The elastic constant C11 and Poisson's ratio reported here for 9 crystals that contain indium are calculated values. I obtained them with AM05, as implemented in VASP, and list them in the table.

```
crystal,structure,C11 (GPa),Poisson's ratio
InN,rock salt,282.6,0.26
In4Sb3P,P-43m,66.3,0.28
ScIn3,Cu3Au type,102.1,0.31
In2Ir,P4/mmm,179.3,0.31
InN,zinc blende,171.1,0.32
InIr3,Cu3Au type,356.1,0.34
GaInCu2O4,P-3m1,184.0,0.36
In2Pd,P4/mmm,96.3,0.37
InAu2,I4/mmm,110.8,0.42
```

I find the highest elastic constant C11 for InIr3 (356.1 GPa) and the lowest elastic constant C11 for In4Sb3P (66.3 GPa). In this table I find no clear relation between the Poisson's ratio and the elastic constant C11.